For 13 crystals of four elements, the elastic constant C12, maximum zone-centre phonon frequency without LO shift, elastic constant C11 and elastic constant C13 shown below come from calculations with PET-MAD-S 1.6, run in UPET 0.3.1.

| crystal | C12 (GPa) | max. phonon at Γ, no LO shift (cm⁻¹) | C11 (GPa) | C13 (GPa) |
|---|---|---|---|---|
| TlBiTeSe (R3m) | 17.1 | 126 | 57.34 | 22.20 |
| Cs2AgAsBr6 (P4/mmm) | 19.1 | 168 | 52.12 | 11.81 |
| MgZnHgTe3 (P3m1) | 28.2 | 273 | 63.89 | 25.50 |
| Ba2NbSbS6 (P-3m1) | 24.5 | 362 | 66.25 | 6.92 |
| Zn2AlCuS4 (I-42m) | 62.5 | 422 | 102.23 | 63.90 |
| ScAl2BSb4 (P3m1) | 22.6 | 507 | 71.76 | 37.73 |
| HfTaAlC (P-3m1) | 62.4 | 624 | 292.24 | 92.72 |
| TiWCO (R3m) | 198.8 | 688 | 296.07 | 120.37 |
| MgSi2GeN4 (I-4) | 62.1 | 912 | 239.82 | 130.29 |
| Al5In2BN8 (P3m1) | 258.7 | 1156 | 159.48 | 113.03 |
| AlIn2B5N8 (P3m1) | 161.3 | 1221 | 349.08 | 127.52 |
| YScAg2H8 (I-4) | 67.4 | 1347 | 81.48 | 50.78 |
| YGaAg2H8 (I-4) | 41.5 | 1839 | 61.56 | 42.43 |

AlIn2B5N8 tops the list for elastic constant C11 with 349.08 GPa, while Cs2AgAsBr6 comes last with 52.12 GPa. As a rule, elastic constant C13 and elastic constant C11 rise together in this table. TlBiTeSe and Ba2NbSbS6 go against this tendency. TlBiTeSe has the higher elastic constant C13 (22.20 GPa against 6.92 GPa), yet its elastic constant C11 is lower than that of Ba2NbSbS6: 57.34 GPa compared with 66.25 GPa. Split the table in two. The 3 crystals that contain nitrogen average 249.46 GPa in elastic constant C11, the remainder 114.49 GPa.

Whether all of these crystals can be made is a question such calculations do not answer, and a few exist only on paper.